I computed the basal-plane lattice thermal conductivity at 300 K and lattice parameter a of 17 crystals of space group P-4m2 that contain phosphorus at the PBEsol level with VASP, and the table below summarizes the values. I derived the mean atomic mass from the chemical formula, not from the calculations.

| crystal | basal-plane lattice thermal conductivity at 300 K (W/(m K)) | mean atomic mass (u) | a (Å) |
|---|---|---|---|
| Al5GaP6 | 47.6 | 32.5 | 3.8661 |
| Al4AsP3 | 48.2 | 34.5 | 3.9079 |
| Al3AsP2 | 44.1 | 36.3 | 3.9184 |
| Al3InP4 | 33.4 | 40.0 | 3.9379 |
| Al2AsP | 53.5 | 40.0 | 3.9434 |
| Li2Zn2AsP | 5.9 | 41.8 | 4.0833 |
| B2SbP | 212.4 | 43.6 | 3.4317 |
| Al3GaAs2P2 | 42.0 | 45.3 | 3.9384 |
| AlGa2InP4 | 35.7 | 50.6 | 3.9215 |
| Al3InAs2P2 | 19.7 | 50.9 | 4.0126 |
| Ga4AsP3 | 44.4 | 55.8 | 3.8856 |
| Ga3InP4 | 48.4 | 56.0 | 3.9164 |
| Ga2AsP | 39.8 | 61.3 | 3.9226 |
| Ga2SbP | 25.0 | 73.0 | 4.0759 |
| In3AsP2 | 29.8 | 80.2 | 4.2094 |
| In2AsP | 37.6 | 83.9 | 4.2294 |
| In2SbP | 12.4 | 95.6 | 4.3813 |

In general, the basal-plane lattice thermal conductivity at 300 K is lower where the lattice parameter a is larger, though not in every case. The tendency does not hold for Al2AsP and Al3AsP2. The lattice parameter a of Al2AsP is larger (3.9434 Å, against 3.9184 Å for Al3AsP2). Its basal-plane lattice thermal conductivity at 300 K is higher (53.5 W/(m K), against 44.1 W/(m K)). Averaged over the 3 crystals that contain antimony, the basal-plane lattice thermal conductivity at 300 K is 83.3 W/(m K). For the remaining crystals, the mean is 37.9 W/(m K).